Using UPET at the PET-OMat-S level, we obtained the longitudinal speed of sound and shear modulus of 17 crystals of space group Pmm2 that contain gold, as listed below.

| crystal | longitudinal speed of sound (km/s) | shear modulus (GPa) |
|---|---|---|
| Ga2InAuSb4 | 3.1 | 12.6 |
| In3Cu2Au2Sn | 3.1 | 21.5 |
| Mg2InAu | 3.2 | 13.9 |
| ZnAg2Au | 3.3 | 22.4 |
| CuAuPdSn | 3.4 | 19.5 |
| Ag2AuIr | 3.5 | 29.1 |
| CoAg2Au | 3.6 | 29.4 |
| GaAuAsP | 3.6 | 15.6 |
| NiCuAuSn | 3.6 | 27.0 |
| Ag2AuRu | 3.9 | 43.8 |
| MnCuAuPt | 4.0 | 54.0 |
| FeCuAuPt | 4.0 | 54.5 |
| NiCuAuPt | 4.0 | 56.5 |
| CuAuPtRu | 4.1 | 54.6 |
| ZnFeNiAu | 4.2 | 40.7 |
| In3Ni6CuAu2 | 4.2 | 39.8 |
| Cu4AuPd3 | 4.3 | 46.2 |

With few exceptions, the longitudinal speed of sound is higher where the shear modulus is higher. Exceptions do occur. NiCuAuPt has a higher shear modulus than Cu4AuPd3 (56.5 GPa against 46.2 GPa), yet its longitudinal speed of sound is lower (4.0 km/s against 4.3 km/s). Averaged over the 3 crystals that contain tin, the longitudinal speed of sound is 3.4 km/s. The remaining ones average 3.8 km/s.